A comparison of lattice parameters a in crystals of space group P-6m2 that contain iodine

Calculations with r2SCAN+rVV10 in the unnamed code provided the lattice parameters a of 11 crystals of space group P-6m2 that contain iodine, which are presented in the following table. The mean atomic mass given in the table is not a calculated quantity. It follows directly from the chemical formula.

```
crystal   mean atomic mass (u)  a (Å)
LaPbPI2                    126  4.701
Ga2IN                       70  3.268
PbBiAsI2                   149  4.657
ScPbPI2                    107  4.304
Al2IN                       49  3.203
ScPbAsI2                   116  4.397
YPbPI2                     116  4.509
InPbAsI2                   130  4.371
YPbAsI2                    125  4.602
In2IN                       93  3.666
LuPbAsI2                   142  4.524
```

- On the whole, a higher mean atomic mass is accompanied by a larger lattice parameter a.
- InPbAsI2 and YPbPI2 go against this tendency. InPbAsI2 has the higher mean atomic mass of the two (130 u against 116 u). Yet its lattice parameter a is smaller: 4.371 Å against 4.509 Å.
- The tendency is also not borne out by LuPbAsI2 and LaPbPI2. In this case the crystal with the higher mean atomic mass, LuPbAsI2 at 142 u versus 126 u, has the smaller lattice parameter a, 4.524 Å against 4.701 Å.
- Along the series Al2IN 3.203 Å, Ga2IN 3.268 Å, In2IN 3.666 Å, in which one element moves down a group of the periodic table, the lattice parameter a rises at each step.